## Table of mean nearest-neighbour distance, band gap, surface energy and ionisation energy for films that contain chlorine

Below are 10 films that contain chlorine with their mean nearest-neighbour distance, band gap, surface energy and ionisation energy. All values were calculated with r2SCAN using the unnamed plane-wave code.

```
crystal,crystal structure,film,mean nearest-neighbour distance (Å),band gap (eV),surface energy (J/m²),ionisation energy (eV)
Cs2TeCl6(111),Fm-3m,12.1 Å,2.80,2.97,0.08,6.2
InCl(001),Cmcm,20.3 Å,2.81,1.76,0.14,5.0
AgCl(001),rock salt,11.1 Å,2.74,1.68,0.23,5.8
K2Na3Cl5(100),I4/mmm,4.2 Å,2.75,5.34,0.26,6.5
BaSrBiCl(110),P4/mmm,9.9 Å,3.28,0.75,0.26,3.3
Cd2PCl(11-20),R3m,6.5 Å,2.47,1.70,0.29,5.5
KCl(110),rock salt,20.3 Å,3.11,5.18,0.30,6.1
LiAgCl2(10-10),R-3m,8.6 Å,2.43,2.43,0.34,6.2
NaLiCl2(11-20),R-3m,11.3 Å,2.50,5.56,0.35,6.8
LiCl(110),rock salt,14.3 Å,2.45,5.94,0.39,7.0
```

The highest ionisation energy in the table belongs to LiCl(110), at 7.0 eV, and the lowest ionisation energy belongs to BaSrBiCl(110), at 3.3 eV. There is a general tendency here: the ionisation energy is mostly higher where the band gap is larger. Compare InCl(001) with AgCl(001). Although the band gap of InCl(001) is larger (1.76 eV against 1.68 eV), its ionisation energy is lower, at 5.0 eV against 5.8 eV. The 3 crystals that contain lithium have a mean ionisation energy of 6.7 eV, the others one of 5.5 eV.